The table lists the distance to the site's neighbours, maximum gap near the Fermi level and change in volume per atom of 15 point defects in crystals that contain gallium, calculated with r2SCAN in VASP.

| crystal | crystal structure | defect | mean distance to neighbours (Å) | max. gap near the Fermi level (eV) | change in volume (%) |
|---|---|---|---|---|---|
| AlGaIn2N4 | I-4 | Hg-doped, cell of 32 atoms | 2.247 | 0.82 | 2.67 |
| Sc2Ga2InN5 | R3m | Sn-doped, cell of 40 atoms | 2.200 | 2.04 | 1.48 |
| GaSb | zinc blende | 6.25% Cd | 2.759 | 0.33 | 0.76 |
| AlGa3Sb4 | Amm2 | Sn-doped, cell of 32 atoms | 2.624 | 0.52 | -0.01 |
| Ga3InAs4 | P-43m | 6.25% Si | 2.433 | 0.54 | -0.22 |
| GaAl3N4 | Cm | Cd-doped, cell of 32 atoms | 2.180 | 2.99 | 2.43 |
| Al5GaN6 | R3 | 4.17% C | 1.972 | 3.15 | 0.75 |
| AlGa3O6 | R3 | Hg-doped, cell of 40 atoms | 2.243 | 2.80 | 2.70 |
| Be2GaCuSe4 | I-42m | Ag-doped, cell of 32 atoms | 2.545 | 2.00 | 1.70 |
| SrGa2Te4 | Cccm | 25% La | 3.407 | 0.60 | -1.40 |
| Al5GaSb2P4 | Cm | 10% Mg | 2.619 | 0.21 | 0.34 |
| Al2GaInSb4 | Cm | 25% Te | 2.837 | 0.57 | 3.26 |
| GaAlP2 | R3m | N-doped, cell of 28 atoms | 1.959 | 0.89 | -4.50 |
| Al2Ga3As5 | R3m | P-doped, cell of 30 atoms | 2.385 | 1.36 | -0.79 |
| Al2Ga3As2P3 | Cm | Sn-doped, cell of 30 atoms | 2.571 | 1.66 | 1.85 |

Crystals with a larger maximum gap near the Fermi level mostly have a smaller distance to the site's neighbours. Hg-doped AlGa3O6 departs from this tendency: its maximum gap near the Fermi level is larger than that of N-doped GaAlP2 (2.80 eV against 0.89 eV), yet its distance to the site's neighbours is larger (2.243 Å against 1.959 Å). Likewise, SrGa2Te4 with 25% La reaches a larger maximum gap near the Fermi level than Al5GaSb2P4 with 10% Mg, 0.60 eV compared with 0.21 eV, while its distance to the site's neighbours is larger, with 3.407 Å for SrGa2Te4 with 25% La and 2.619 Å for Al5GaSb2P4 with 10% Mg. Al5GaSb2P4 with 10% Mg marks the lower end of the maximum gap near the Fermi level values with 0.21 eV, and Al5GaN6 with 4.17% C the upper end with 3.15 eV.